# Maximum atomic spin moment and band gap on the k-point mesh for crystals that contain potassium

For 19 crystals that contain potassium, the maximum atomic spin moment and band gap on the k-point mesh were calculated in VASP 6.6.1 at the PBE+U level and are listed in the table. Gaps under 0.1 eV are given as zero. Some of these crystals exist only on paper, and calculations of this kind cannot tell whether they can be made.

| crystal | structure | max. spin moment of an atom (μB) | gap on the k-point mesh (eV) |
|---|---|---|---|
| KCr7O12 | R-3 | 3.0 | 0.0 |
| Rb2K2Mn3O6 | C2/m | 3.7 | 0.0 |
| K2Cr8O17 | C2/m | 2.6 | 0.0 |
| K2Ti7Mn2O19 | C2/m | 3.1 | 0.5 |
| KFePtF5 | Imma | 3.8 | 0.5 |
| KLaMnO3 | C2/m | 4.5 | 0.8 |
| K6NiPbO5 | P-1 | 1.7 | 1.7 |
| K3Co2F9 | P6_3/mmc | 3.2 | 1.8 |
| K5FeCo2O6 | I-42d | 4.1 | 1.9 |
| KV2AgO6 | C2/c | 0.0 | 2.1 |
| KVWO6 | Ima2 | 0.0 | 2.1 |
| CsK2V2F9 | P6_3/mmc | 1.9 | 2.3 |
| KNaVF5 | Cmcm | 1.9 | 2.6 |
| KLa2VO6 | C2/m | 0.0 | 2.6 |
| Cs2KVF6 | R-3m | 1.9 | 2.6 |
| K4MgMn3F12 | Im-3m | 4.7 | 3.5 |
| KCrNiF6 | Imma | 2.9 | 3.8 |
| Rb2KMn2F7 | I4/mmm | 4.7 | 3.9 |
| CsKNiF4 | P4/mmm | 1.8 | 5.1 |

Knowing the maximum atomic spin moment of a crystal in this table says little about its band gap on the k-point mesh. Crystals that contain vanadium (6 of them) average 0.9 μB in maximum atomic spin moment, compared with 3.4 μB for the remaining entries.